## Results for crystals of space group P2/m that contain oxygen: band gaps

The band gaps in this table rest on calculations with PBE in GPAW 26.7.0 and cover 16 crystals of space group P2/m that contain oxygen. The calculations do not produce the mean atomic mass. The formula alone determines it.

```
crystal,mean atomic mass (u),band gap (eV)
BaSrAs4O12,40,3.158
BaSrSb4O12,50,2.832
LaScO3,46,2.819
TaNbO5,51,2.580
HfSi3O8,33,1.772
HfZn4SnO8,49,1.563
ScInO3,42,1.429
ZrSi3O8,25,1.325
BaSrBi4O12,70,1.269
TiSi3O8,22,1.217
AlInCu2O4,42,0.875
MnNiO2,36,0.000
TiRuW2O8,54,0.000
TiTa2RuO8,53,0.000
Co2PdPtO4,60,0.000
TiNb2RuO8,39,0.000
```

In these crystals, the band gap does not follow the mean atomic mass in any clear way. In the series TiSi3O8 1.217 eV, ZrSi3O8 1.325 eV, HfSi3O8 1.772 eV, one element moves down its group of the periodic table, and the band gap rises at each step.

PBE usually gives band gaps smaller than the measured values.